**Computed density and volume per atom for crystals that contain sulfur**

In the following table, 17 crystals that contain sulfur are compared by their density and volume per atom, as calculated with PBEsol in VASP 6.6.1. The chemical formula fixes the mean atomic mass, so this quantity requires no calculation.

```
crystal          structure  density (g/cm³)  mean atomic mass (u)  volume per atom (Å³)
KScS2               P4/mmm             2.86                  37.0                  21.5
MoS2              fluorite             5.44                  53.4                  16.3
Mg2BeS3               Imm2             2.19                  25.6                  19.4
Ti2CS             P6_3/mmc             4.80                  35.0                  12.1
EuS              CsCl type             7.17                  92.0                  21.3
Sr2SeS                R-3m             4.21                  71.6                  28.3
PbSnS2              Pmc2_1             6.65                  97.5                  24.3
CaGeS3    cubic perovskite             3.32                  41.8                  20.9
Mg2BeS3               R-3m             2.34                  25.6                  18.2
AgBiSCl2              Cmcm             5.99                  84.0                  23.3
KScS2                   P1             2.70                  37.0                  22.8
BeS                   Cmcm             2.21                  20.5                  15.4
SbS              rock salt             5.54                  76.9                  23.0
Zr3S                P6_322             6.01                  76.4                  21.1
WS3              ReO3 type             4.65                  70.0                  25.0
Ge8S7                   P1             4.37                  53.7                  20.4
MgTiS3    cubic perovskite             2.79                  33.7                  20.1
```

- Values of the volume per atom extend from 28.3 Å³ in the case of Sr2SeS to 12.1 Å³ in the case of Ti2CS.
- There is a general tendency for the volume per atom to be larger when the mean atomic mass is higher.
- Compared with WS3, EuS has a higher mean atomic mass (92.0 u versus 70.0 u) but a smaller volume per atom (21.3 Å³ versus 25.0 Å³), contrary to the general pattern.